Band gap, mean nearest-neighbour distance, ionisation energy and surface energy of films that contain oxygen from calculation

We calculated the band gap, mean nearest-neighbour distance, ionisation energy and surface energy of 14 films that contain oxygen with PBE in VASP, and the table collects the results.

```
crystal         crystal structure    film  band gap (eV)  mean nearest-neighbour distance (Å)  ionisation energy (eV)  surface energy (J/m²)
Al2O3(10-11)                 R-3c   6.0 Å           4.83                                 1.82                   8.078                   1.11
SiO2(100)                P4_2/mnm  10.6 Å           4.55                                 1.75                   8.584                   0.98
MgZrO3(11-20)                 R3c   5.3 Å           4.14                                 1.98                   6.262                   0.97
ZrHfO4(100)                 I-4m2   8.0 Å           3.93                                 2.00                   6.715                   0.90
TaAlO4(001)                  C2/m  12.4 Å           3.81                                 1.88                   6.826                   0.72
HfSiO4(100)                 I-4m2   5.6 Å           3.26                                 1.77                   5.919                   0.69
Ta2O5(100)                   Pmmn   9.7 Å           2.29                                 1.92                   6.135                   0.72
ZrO2(010)                  P2_1/c   5.2 Å           2.15                                 1.98                   3.873                   2.14
ScInO3(11-20)                 R3c  10.9 Å           1.97                                 2.07                   6.563                   1.25
NaBiO2(001)                  C2/c   9.6 Å           1.92                                 2.19                   4.538                   0.33
GeO2(010)                    Pbcn   5.4 Å           1.54                                 1.83                   7.722                   0.99
Mg3ZnO4(11-20)               R-3m   6.0 Å           1.40                                 2.01                   4.815                   1.87
Pb2O3(010)                 P2_1/c   5.8 Å           1.25                                 2.15                   5.654                   0.40
SnO2(100)                    Pbcn   9.6 Å           1.04                                 2.04                   7.912                   1.48
```

- The band gap ranges from 1.04 eV for SnO2(100) to 4.83 eV for Al2O3(10-11).
- A larger mean nearest-neighbour distance tends to go with a smaller band gap in this table.
- ZrHfO4(100) and GeO2(010) go against this tendency: ZrHfO4(100) has the larger mean nearest-neighbour distance (2.00 Å against 1.83 Å), yet its band gap, 3.93 eV, is larger than that of GeO2(010), 1.54 eV.
- MgZrO3(11-20) and HfSiO4(100) form a further exception: MgZrO3(11-20) has the larger mean nearest-neighbour distance (1.98 Å against 1.77 Å), yet its band gap of 4.14 eV is larger than the 3.26 eV of HfSiO4(100).
- With mean nearest-neighbour distances of 1.82 Å and 1.83 Å, Al2O3(10-11) and GeO2(010) are almost equal in this respect. Their band gaps, 4.83 eV and 1.54 eV, are not.